**Computed values for point defects in crystals that contain cadmium: distance to the site's neighbours and change in volume per atom**

For 16 point defects in crystals that contain cadmium we have calculated the distance to the site's neighbours and change in volume per atom with SevenNet-l3i5, using SevenNet, and the results are collected in the following table.

| crystal | crystal structure | defect | mean distance to neighbours (Å) | change in volume (%) |
|---|---|---|---|---|
| MgZnCdO3 | P-3m1 | 25% Ga | 2.088 | 0.589 |
| CdSe | Cmc2_1 | 25% As, −0.8% biaxial strain in the (11-20) plane | 2.623 | 0.436 |
| Zn3CdTeS3 | P3m1 | Cl-doped, cell of 32 atoms | 2.766 | -0.468 |
| ZnCd2TeSe2 | P3m1 | 12.5% Bi | 2.860 | 2.735 |
| CdCu2SnS4 | I-42m | P-doped, cell of 32 atoms | 2.392 | 0.183 |
| KCd4P3 | R-3m | 25% Ag, −3% biaxial strain in the (0001) plane | 2.462 | -0.828 |
| MgCd3S4 | Amm2 | 8.33% In | 2.508 | 0.027 |
| ZnCdSeS | P3m1 | 12.5% In | 2.561 | 1.703 |
| Mg2Zn3CdS6 | P3m1 | Bi-doped, cell of 36 atoms | 2.747 | 2.504 |
| ZnCd5Se5S | Cm | 20% Au | 2.636 | -1.861 |
| ZnCdSn2O6 | R3 | In-doped, cell of 40 atoms | 2.206 | 0.500 |
| BeCdGe2As4 | I-4 | Si-doped, cell of 40 atoms | 2.418 | -0.522 |
| Cd2Hg2Te3Se | R3m | Al-doped, cell of 32 atoms | 2.683 | -1.129 |
| ZnCdTe2 | P3m1 | 25% As | 2.604 | -4.300 |
| CdZnS2 | P3m1 | Br-doped, cell of 36 atoms | 2.750 | 1.026 |
| Y2CdSe4 | I4_1/amd | As-doped, cell of 28 atoms | 2.774 | 0.101 |

The largest distance to the site's neighbours in the table belongs to ZnCd2TeSe2 with 12.5% Bi (2.860 Å), the smallest to MgZnCdO3 with 25% Ga (2.088 Å). In this set of crystals, knowing the change in volume per atom tells us little about the distance to the site's neighbours. The two show no clear connection. Among the 4 crystals that contain tellurium, the mean distance to the site's neighbours is 2.728 Å. The remaining crystals have a mean of 2.514 Å.